## Table of onset of strong absorption, refractive index at 193 nm and refractive index at 589 nm for crystals that contain lutetium

The following table collects the calculated onset of strong absorption, refractive index at 193 nm and refractive index at 589 nm of 6 crystals that contain lutetium. The calculations were carried out in VASP 6.6.1 at the PBEsol (shifted to the HSE06 gap) level. No calculation enters the mean atomic mass, which is given by the formula of each crystal.

| crystal | structure | onset of absorption above 10 per μm (eV) | mean atomic mass (u) | refractive index at 193 nm | refractive index at 589 nm |
|---|---|---|---|---|---|
| Lu2NbVO8 | C2 | 4.602 | 51.81 | 2.845 | 2.3 |
| LaLuAl2O6 | P-3m1 | 6.155 | 46.38 | 2.401 | 1.9 |
| LaLu2YO6 | Pmn2_1 | 6.608 | 67.38 | 2.742 | 2.1 |
| LaLu4Y3O12 | Pm | 6.677 | 64.87 | 2.660 | 2.0 |
| LaLuO3 | Pnma | 6.814 | 72.38 | 2.615 | 2.1 |
| LuYO3 | Pnma | 6.957 | 62.37 | 2.603 | 2.0 |

The refractive index at 589 nm and the refractive index at 193 nm tend to rise together across the table. Of LaLuO3 and LaLu4Y3O12, it is LaLuO3 that has the higher refractive index at 589 nm (2.1, against 2.0 for LaLu4Y3O12). Its refractive index at 193 nm, however, is lower: 2.615 against 2.660.